Data for point defects in crystals that contain silicon: calculated change in volume per atom and distance to the site's neighbours

The following data cover 11 point defects in crystals that contain silicon. For each, the table gives the change in volume per atom and distance to the site's neighbours, calculated with GFN1-xTB in tblite.

```
crystal    crystal structure                                              defect  change in volume (%)  mean distance to neighbours (Å)
Si4GeSnC4                 Cm                           B-doped, cell of 30 atoms                   1.0                            2.027
Si4SnC5                 P3m1                          In-doped, cell of 40 atoms                   0.5                            2.167
Si5Ge6Sn                Pmm2                           B-doped, cell of 24 atoms                  -3.4                            2.217
Si2Ge3Sn                  Cm                           B-doped, cell of 36 atoms                  -2.3                            2.227
Si2Ge                     Cm                                             6.25% P                  -1.3                            2.415
Si5Ge3                    Pm                                            8.33% As                  -0.8                            2.485
Si7Sn3                   R3m                                            14.3% As                  -0.4                            2.485
CoSi2               fluorite                                            12.5% Pd                   2.5                            2.494
SiSn2                   Imma                          As-doped, cell of 30 atoms                  -1.5                            2.649
Si7Ge                   R-3m  14.3% As, +0.8% biaxial strain in the (0001) plane                   0.2                            2.652
Si3Sn2                  C2/m                                            12.5% In                  -1.3                            2.729
```

Knowing the distance to the site's neighbours of a crystal here tells one little about its change in volume per atom. The largest change in volume per atom in the table belongs to CoSi2 with 12.5% Pd (2.5 %). The smallest change in volume per atom belongs to B-doped Si5Ge6Sn (-3.4 %).